**Computed minimum optical phonon frequency, volume per atom and formation energy for crystals of space group Pm**

This table covers 14 crystals of space group Pm. The minimum optical phonon frequency, volume per atom and formation energy shown for each were computed with PET-MAD-S 1.6, and the runs were done in UPET.

| crystal | min. optical phonon at Γ (cm⁻¹) | volume per atom (Å³) | formation energy (eV/atom) |
|---|---|---|---|
| Zr3TiPt4Si4 | 72.6 | 16.0 | -1.1852 |
| Al7GaP8 | 98.8 | 20.6 | -0.7040 |
| HfTi3Si2Ge2 | 111.3 | 16.0 | -0.7036 |
| Pt4Si3Ge | -26.5 | 15.5 | -0.6324 |
| ZrIr3Si3Ge | 45.2 | 15.7 | -0.6156 |
| PdPt3Si3Ge | 37.8 | 15.4 | -0.6102 |
| TiPt3Si3Ge | 61.3 | 15.6 | -0.5587 |
| Al3Ga3As5N | 62.1 | 20.3 | -0.4965 |
| Ga2Tl2SeS3 | 43.1 | 24.2 | -0.4505 |
| Al2Ga4SbAs5 | 53.4 | 23.9 | -0.4250 |
| Ga2Au2SeS3 | 61.2 | 19.2 | -0.2525 |
| Cu2AgAu3Sn2 | 31.0 | 18.1 | 0.0316 |
| Si3Pb3N8 | -67.5 | 13.8 | 0.0461 |
| SiGe5Sb8 | -39.0 | 31.6 | 0.2920 |

The formation energy spans from -1.1852 eV/atom for Zr3TiPt4Si4 to 0.2920 eV/atom for SiGe5Sb8. On the whole, a higher minimum optical phonon frequency goes with a lower formation energy, but not in every case. The trend does not hold for Ga2Au2SeS3 and Pt4Si3Ge. With 61.2 cm⁻¹ against -26.5 cm⁻¹, Ga2Au2SeS3 has the higher minimum optical phonon frequency, and still its formation energy, at -0.2525 eV/atom, is higher than that of Pt4Si3Ge, at -0.6324 eV/atom. The 3 crystals that contain titanium have a mean formation energy of -0.8158 eV/atom, and the others one of -0.3470 eV/atom.

The table lists imaginary phonon frequencies as negative numbers. A structure with any of these is not stable in the form shown.